Minimum direct gaps for a set of crystals of two elements

This table gives calculated values of the minimum direct gaps for 8 crystals of two elements. The calculations used revPBE as implemented in Elk. The crystal structures had been relaxed with PBE before these calculations. The mean atomic mass follows from the formula alone and does not come from the calculations.

| crystal | structure | minimum direct gap (eV) | mean atomic mass (u) |
|---|---|---|---|
| Bi2O3 | P-3m1 | 1.63 | 93.2 |
| RuAs2 | Pnnm | 0.79 | 83.6 |
| CsH | CsCl type | 2.90 | 67.0 |
| SrCl2 | fluorite | 5.73 | 52.8 |
| ZnS | P6_3mc | 2.15 | 48.7 |
| ZrO2 | P4_2/mnm | 3.61 | 41.1 |
| FeF2 | rutile | 0.49 | 31.3 |
| TiO2 | P4_2/mnm | 1.86 | 26.6 |

The mean atomic mass does not follow the minimum direct gap in any clear way for these crystals. Of the crystals in the table, SrCl2 has the largest minimum direct gap at 5.73 eV, and FeF2 has the smallest, at 0.49 eV.